### Summary of formation energy, density of states at the Fermi level and lattice parameter a across crystals of space group Fm-3m that contain oxygen

Calculated formation energy, density of states at the Fermi level and lattice parameter a for 7 crystals of space group Fm-3m that contain oxygen are tabulated here. Method: PBEsol, program: VASP.

| crystal | formation energy (eV/atom) | DOS at the Fermi level (states/eV per atom) | a (Å) |
|---|---|---|---|
| SrEuTi2O6 | -3.2938 | 0.43 | 7.7737 |
| TaSnPb2O6 | -1.7858 | 0.32 | 8.1575 |
| Sr2TiTaO6 | -3.1843 | 0.21 | 7.9275 |
| ZrTaPb2O6 | -2.3416 | 0.43 | 8.1909 |
| Ca2TiTaO6 | -3.0924 | 0.20 | 7.8397 |
| La2TiCoO6 | -2.9094 | 0.21 | 7.6902 |
| HfTaPb2O6 | -2.3794 | 0.45 | 8.1545 |

Crystals with a larger lattice parameter a mostly have a higher formation energy. Not every pair follows this. For Sr2TiTaO6 the lattice parameter a is 7.9275 Å, for La2TiCoO6 it is 7.6902 Å, yet the formation energy of Sr2TiTaO6, at -3.1843 eV/atom, is lower than the -2.9094 eV/atom of La2TiCoO6.